# Values of density of states near the Fermi level and shear modulus across crystals that contain hafnium

For 17 crystals that contain hafnium, the density of states near the Fermi level and shear modulus were calculated with PBE using the unnamed plane-wave code and are given below.

| crystal | DOS within 0.2 eV of the Fermi level (states/eV per atom) | shear modulus (GPa) |
|---|---|---|
| HfB2 (P6/mmm) | 0.1 | 242.9 |
| HfC (rock salt) | 0.1 | 181.4 |
| Sc3HfN4 (Pm-3m) | 0.1 | 171.5 |
| ScHfN2 (P4/nmm) | 0.2 | 167.5 |
| ZrHfN2 (Pmmn) | 0.2 | 154.7 |
| Hf3CN2 (I4/mmm) | 0.2 | 180.1 |
| HfTiSbP (P6_3mc) | 0.3 | 70.0 |
| HfAl3 (I4/mmm) | 0.3 | 81.8 |
| ZrHfN2 (P4/nmm) | 0.3 | 153.1 |
| ZrHfCN (Pmn2_1) | 0.3 | 146.6 |
| HfSi2 (P6_422) | 0.4 | 104.3 |
| HfMoCN (P3m1) | 0.4 | 115.5 |
| Sr2HfFeO6 (Fm-3m) | 0.4 | 95.8 |
| HfVN2 (Pmmn) | 0.5 | 146.0 |
| HfAlCu2 (P4mm) | 0.5 | 46.8 |
| HfMn (WC type) | 1.0 | 29.5 |
| Hf2V2WMo (C2/m) | 1.2 | 54.6 |

At the extremes of shear modulus lie HfB2, with 242.9 GPa, and HfMn, with 29.5 GPa. In most cases, the shear modulus is lower where the density of states near the Fermi level is higher.

The trend does not hold for HfVN2 and HfTiSbP. Although the density of states near the Fermi level of HfVN2 is higher (0.5 states/eV per atom versus 0.3 states/eV per atom), its shear modulus, 146.0 GPa, is higher than that of HfTiSbP, 70.0 GPa. A further exception is HfMoCN: its density of states near the Fermi level is higher than that of HfAl3 (0.4 states/eV per atom against 0.3 states/eV per atom), yet its shear modulus is higher (115.5 GPa against 81.8 GPa). The calculations leave open whether every crystal listed can be made. A number of them have not been realised outside computation.